Calculated density and volume per atom for crystals that contain aluminium

We look at 11 crystals that contain aluminium. Their density and volume per atom were calculated with PET-OMat-S. The code was UPET. Unlike the other columns, the mean atomic mass is not computed. The formula gives it.

| crystal | structure | density (g/cm³) | volume per atom (Å³) | mean atomic mass (u) |
|---|---|---|---|---|
| Sc2AlInN4 | Cmmm | 5.347 | 11.17 | 36.0 |
| AlFe2 | P6/mmm | 6.148 | 12.48 | 46.2 |
| Y2ScAlO6 | P-6m2 | 4.452 | 12.90 | 34.6 |
| AlGa3InSb5 | Pm | 5.085 | 31.34 | 96.0 |
| AlBPN | Cm | 2.870 | 11.97 | 20.7 |
| AlInP2 | Ima2 | 3.605 | 23.46 | 50.9 |
| YAlIn2N4 | Pmm2 | 6.674 | 12.49 | 50.2 |
| Al3Ru2 | I4/mmm | 6.791 | 13.84 | 56.6 |
| ScAl2GaN4 | Pm | 3.940 | 11.84 | 28.1 |
| Al2Ga2InSb5 | Cm | 4.862 | 31.32 | 91.7 |
| ZnAl3C3 | R3m | 3.645 | 11.87 | 26.1 |

Crystals with a larger volume per atom mostly have a higher mean atomic mass as well. The tendency does not hold for AlBPN and Sc2AlInN4. The volume per atom is 11.97 Å³ for AlBPN and 11.17 Å³ for Sc2AlInN4. The mean atomic mass is 20.7 u for AlBPN and 36.0 u for Sc2AlInN4, so lower for AlBPN. A further exception is Y2ScAlO6 compared with AlFe2. Y2ScAlO6 has a larger volume per atom (12.90 Å³ vs. 12.48 Å³), but its mean atomic mass is lower (34.6 u vs. 46.2 u). AlGa3InSb5 has the largest volume per atom, at 31.34 Å³. Sc2AlInN4 has the smallest, at 11.17 Å³. Group the crystals. 3 of them contain gallium, with a mean volume per atom of 24.83 Å³. The others give a mean of 13.77 Å³.